Below are rSCAN results for 6 crystals of the CsCl type. The calculations were run in Quantum ESPRESSO 7.5 and give the Fermi velocity, degree of spin polarisation near the Fermi level and maximum atomic spin moment of each crystal. The geometries used here come from an earlier relaxation with PBE.

| crystal | mean Fermi velocity (×10⁵ m/s) | degree of spin polarisation (%) | max. spin moment of an atom (μB) |
|---|---|---|---|
| NiPd | 3.8 | 80 | 0.92 |
| CoPt | 4.5 | 75 | 2.27 |
| TiCo | 4.3 | 66 | 1.47 |
| RuMo | 4.9 | 36 | 0.78 |
| CoSi | 4.6 | 27 | 0.98 |
| FeCo | 7.7 | 12 | 3.21 |

There is an inverse tendency between degree of spin polarisation near the Fermi level and Fermi velocity. Crystals with a higher degree of spin polarisation near the Fermi level mostly show a lower Fermi velocity. The trend does not hold for CoPt and TiCo. CoPt has a higher degree of spin polarisation near the Fermi level than TiCo (75 % and 66 %). Its Fermi velocity of 4.5 ×10⁵ m/s is still higher than the 4.3 ×10⁵ m/s of TiCo. The Fermi velocity of FeCo is the highest in this set, at 7.7 ×10⁵ m/s. At the other end, NiPd has a Fermi velocity of 3.8 ×10⁵ m/s.